Density, volume per atom and minimum direct gap, calculated with LDA in SIESTA, for 9 crystals that contain titanium. Values are below. Mean atomic mass was taken from the chemical formula. No calculation involved.

| crystal | structure | density (g/cm³) | volume per atom (Å³) | mean atomic mass (u) | minimum direct gap (eV) |
|---|---|---|---|---|---|
| Ti4CoIr3Sb4 | P-43m | 10.084 | 18.0 | 109.5 | 0.86 |
| TiSiO4 | I4_1md | 4.360 | 8.9 | 23.3 | 1.43 |
| TiIrSb | half-Heusler | 10.697 | 18.7 | 120.6 | 1.75 |
| TiO2 | Pbca | 4.245 | 10.4 | 26.6 | 2.24 |
| Ca2TiSiO6 | Fm-3m | 4.234 | 9.9 | 25.2 | 2.50 |
| Ba2ZrTiO6 | Amm2 | 6.266 | 13.5 | 51.0 | 2.95 |
| Li8TiO6 | R-3 | 2.770 | 8.0 | 13.3 | 3.64 |
| HfTiO4 | F-43m | 3.055 | 26.3 | 48.4 | 4.07 |
| TiSi2O6 | C222 | 2.416 | 15.3 | 22.2 | 4.37 |

The minimum direct gap of TiSi2O6 is the largest here, 4.37 eV. That of Ti4CoIr3Sb4 is the smallest, 0.86 eV. As minimum direct gap goes up, density mostly goes down. A few rows do not fit. Ba2ZrTiO6 and TiO2 go against this. Minimum direct gap: 2.95 eV for Ba2ZrTiO6, 2.24 eV for TiO2. Density: 6.266 g/cm³ for Ba2ZrTiO6, 4.245 g/cm³ for TiO2. So Ba2ZrTiO6 has the larger minimum direct gap but the higher density.

Measured volumes are usually slightly larger than those from LDA. The LDA densities are therefore slightly too high. Whether each of these crystals can be made is open. These calculations don't answer it, and some crystals exist only on paper.